### Calculated lattice parameter a and lattice parameter b of crystals of space group Pmmm that contain nitrogen

For 7 crystals of space group Pmmm that contain nitrogen, the table gives the lattice parameter a and lattice parameter b as PBE calculations in GPAW 26.7.0 yield them.

| crystal | a (Å) | b (Å) |
|---|---|---|
| YSc2N3 | 3.28 | 4.6561 |
| YScAlN3 | 3.18 | 4.6512 |
| Hf4CN3 | 3.24 | 4.5638 |
| YAl2N3 | 3.09 | 4.5163 |
| Hf2TiRuN4 | 3.17 | 4.4550 |
| Hf2RuWN4 | 3.19 | 4.4370 |
| TiCrCN | 2.98 | 3.0335 |

- At the top of the range in lattice parameter b stands YSc2N3 with 4.6561 Å. At the bottom stands TiCrCN with 3.0335 Å.
- As a rule, the crystals with the larger lattice parameter a also show the larger lattice parameter b.
- One exception involves Hf2RuWN4 and YAl2N3. Although Hf2RuWN4 has the larger lattice parameter a, with 3.19 Å against 3.09 Å, its lattice parameter b of 4.4370 Å is smaller than that of YAl2N3, 4.5163 Å.
- Averaged over the 3 crystals that contain yttrium, the lattice parameter b comes to 4.6079 Å, compared with 4.1223 Å for the rest.

The calculations say nothing about whether each of these crystals can be made, and some remain purely on paper.